This table collects 16 films that contain aluminium together with their density of states near the Fermi level and work function. The values come from calculations with PBEsol, run in VASP.

```json
[
  {"crystal": "Al3CoNi2(10-10)", "crystal structure": "P-3m1", "film": "14.0 Å", "DOS within 0.2 eV of the Fermi level (states/eV per atom)": 0.6, "work function (eV)": 4.474},
  {"crystal": "Hf2Al3Cu(010)", "crystal structure": "Cm", "film": "4.3 Å", "DOS within 0.2 eV of the Fermi level (states/eV per atom)": 0.8, "work function (eV)": 4.477},
  {"crystal": "Ti2Al3Co(110)", "crystal structure": "P4mm", "film": "4.1 Å", "DOS within 0.2 eV of the Fermi level (states/eV per atom)": 1.2, "work function (eV)": 4.109},
  {"crystal": "MnAlGe(100)", "crystal structure": "P4/nmm", "film": "9.6 Å", "DOS within 0.2 eV of the Fermi level (states/eV per atom)": 0.6, "work function (eV)": 4.630},
  {"crystal": "Ti6Al5Ga(001)", "crystal structure": "C2/m", "film": "17.8 Å", "DOS within 0.2 eV of the Fermi level (states/eV per atom)": 0.9, "work function (eV)": 4.111},
  {"crystal": "Al2Ni9Si16(311)", "crystal structure": "–", "film": "15 Å, Al at the surface", "DOS within 0.2 eV of the Fermi level (states/eV per atom)": 0.3, "work function (eV)": 4.764},
  {"crystal": "TiV3Al2C2(11-20)", "crystal structure": "P3m1", "film": "7.3 Å", "DOS within 0.2 eV of the Fermi level (states/eV per atom)": 0.7, "work function (eV)": 3.693},
  {"crystal": "Al3NiCu(11-20)", "crystal structure": "P3m1", "film": "4.1 Å", "DOS within 0.2 eV of the Fermi level (states/eV per atom)": 0.5, "work function (eV)": 4.690},
  {"crystal": "Al4CuW(110)", "crystal structure": "Cmme", "film": "6.7 Å", "DOS within 0.2 eV of the Fermi level (states/eV per atom)": 0.6, "work function (eV)": 4.343},
  {"crystal": "TiAl(010)", "crystal structure": "C2/m", "film": "4.4 Å", "DOS within 0.2 eV of the Fermi level (states/eV per atom)": 0.9, "work function (eV)": 3.626},
  {"crystal": "TiAl3NiPt(010)", "crystal structure": "Amm2", "film": "3.9 Å", "DOS within 0.2 eV of the Fermi level (states/eV per atom)": 0.8, "work function (eV)": 4.288},
  {"crystal": "Al5Co(001)", "crystal structure": "P2/m", "film": "6.5 Å", "DOS within 0.2 eV of the Fermi level (states/eV per atom)": 0.6, "work function (eV)": 4.170},
  {"crystal": "Ti2AlCo2Ir(010)", "crystal structure": "Amm2", "film": "7.5 Å", "DOS within 0.2 eV of the Fermi level (states/eV per atom)": 0.8, "work function (eV)": 4.437},
  {"crystal": "AlNiRuSi3(101)", "crystal structure": "–", "film": "13 Å, Al at the surface", "DOS within 0.2 eV of the Fermi level (states/eV per atom)": 0.4, "work function (eV)": 4.330},
  {"crystal": "SrAlGa(11-20)", "crystal structure": "P-6m2", "film": "6.6 Å", "DOS within 0.2 eV of the Fermi level (states/eV per atom)": 1.1, "work function (eV)": 3.536},
  {"crystal": "Zr3Al(111)", "crystal structure": "Cu3Au type", "film": "5.0 Å", "DOS within 0.2 eV of the Fermi level (states/eV per atom)": 2.0, "work function (eV)": 4.041}
]
```

There is a tendency here: a higher density of states near the Fermi level usually goes along with a smaller work function. Here is one case that does not fit: the density of states near the Fermi level is 0.8 states/eV per atom for Hf2Al3Cu(010) and 0.6 states/eV per atom for Al5Co(001), while the work function is 4.477 eV for Hf2Al3Cu(010) and 4.170 eV for Al5Co(001), so Hf2Al3Cu(010) has the larger work function of the two. The work function runs from 3.536 eV for SrAlGa(11-20) up to 4.764 eV for Al2Ni9Si16(311). On average, the work function is 4.509 eV for the 5 crystals that contain nickel and 4.107 eV for the remaining ones.